Calculated values of volume per atom, density of states near the Fermi level and formation energy across crystals that contain titanium

The table below lists the calculated volume per atom, density of states near the Fermi level and formation energy of 11 crystals that contain titanium. All values were obtained with AM05 in VASP.

| crystal | structure | volume per atom (Å³) | DOS within 0.2 eV of the Fermi level (states/eV per atom) | formation energy (eV/atom) |
|---|---|---|---|---|
| ZrTiWSi6 | P2 | 14.25 | 0.3 | -0.615 |
| TiTaVSi6 | P2 | 13.46 | 0.3 | -0.662 |
| Zr3TiN4 | Pm-3m | 11.26 | 0.4 | -1.805 |
| TiAl3 | I4/mmm | 15.55 | 0.4 | -0.411 |
| TiGe | NiAs type | 17.36 | 0.6 | -0.447 |
| TiCoGe2 | Pmn2_1 | 13.90 | 0.6 | -0.373 |
| Ti2SiGe | Immm | 14.80 | 0.6 | -0.587 |
| TiIrRuGe | P4mm | 14.11 | 0.8 | -0.508 |
| TiTaMo2 | P4mm | 15.89 | 1.0 | -0.085 |
| TiPd | Pmma | 15.05 | 1.2 | -0.554 |
| Ti3Ag | I4/mmm | 16.40 | 1.5 | 0.065 |

The formation energy and the volume per atom largely move together, so a higher formation energy mostly comes with a larger volume per atom. Compare TiCoGe2 with TiPd. The formation energy is higher for TiCoGe2 (-0.373 eV/atom against -0.554 eV/atom), but the volume per atom of TiCoGe2 is smaller (13.90 Å³ against 15.05 Å³).